Ionisation energy and mean nearest-neighbour distance for a set of films with (001) faces that contain sulfur

For 6 films with (001) faces that contain sulfur, ionisation energy and mean nearest-neighbour distance were calculated with PBE using the unnamed code. The results are given below.

```
crystal        crystal structure    film  ionisation energy (eV)  mean nearest-neighbour distance (Å)
RuS2(001)                   Pnnm   9.0 Å                    4.92                                 2.23
GaMo4S8(001)               F-43m   4.9 Å                    4.84                                 2.33
SrLiSbS3(001)             P2_1/c  12.1 Å                    5.01                                 2.54
TaTeS(001)                 F-43m  10.6 Å                    4.70                                 2.55
PbS(001)               rock salt  15.1 Å                    4.40                                 2.86
Pb3Se2S(001)                Immm  19.6 Å                    4.50                                 2.96
```

Of all entries, Pb3Se2S(001) shows the largest mean nearest-neighbour distance (2.96 Å) and RuS2(001) the smallest (2.23 Å). Where the mean nearest-neighbour distance is larger, the ionisation energy is usually lower. Compared with RuS2(001), SrLiSbS3(001) has a larger mean nearest-neighbour distance (2.54 Å against 2.23 Å) but a higher ionisation energy (5.01 eV against 4.92 eV), contrary to the tendency.